**Table of densities of states near the Fermi level for crystals that contain nitrogen**

The table lists the densities of states near the Fermi level of 11 crystals that contain nitrogen, calculated with TPSS in VASP. Structure relaxation was done separately, with r2SCAN, before these runs. Mean atomic masses need no calculation of the kind above. They are read off the chemical formula.

| crystal | structure | mean atomic mass (u) | DOS within 0.2 eV of the Fermi level (states/eV per atom) |
|---|---|---|---|
| Ta2W3CN4 | P-6m2 | 98 | 0.39 |
| Hf2CN | C2/m | 96 | 0.22 |
| Ta2WMoN4 | P3m1 | 87 | 0.30 |
| Ta2Nb3N5 | C2/m | 71 | 0.39 |
| Zr2HfN3 | P-3m1 | 67 | 0.31 |
| VWCN | P2/m | 65 | 0.30 |
| HfVN2 | R-3m | 64 | 0.48 |
| ZrNb2N3 | Immm | 53 | 0.34 |
| TiMo3N4 | P2/m | 49 | 0.45 |
| TiMoN2 | P-6m2 | 43 | 0.51 |
| Ti2Mo2CN3 | R3m | 43 | 0.50 |

Of all entries, TiMoN2 has the highest density of states near the Fermi level (0.51 states/eV per atom) and Hf2CN the lowest density of states near the Fermi level (0.22 states/eV per atom). There is a tendency for the mean atomic mass to be lower when the density of states near the Fermi level is higher. Ta2W3CN4 and VWCN run counter to this tendency. The density of states near the Fermi level of Ta2W3CN4 (0.39 states/eV per atom) exceeds that of VWCN (0.30 states/eV per atom), whereas the mean atomic mass of Ta2W3CN4 (98 u) is higher than that of VWCN (65 u). For the 3 entries that contain titanium, the mean density of states near the Fermi level comes to 0.49 states/eV per atom. The other entries average 0.34 states/eV per atom.

Not all of these crystals are necessarily possible to make, and calculations of this kind cannot decide this. Some exist only on paper.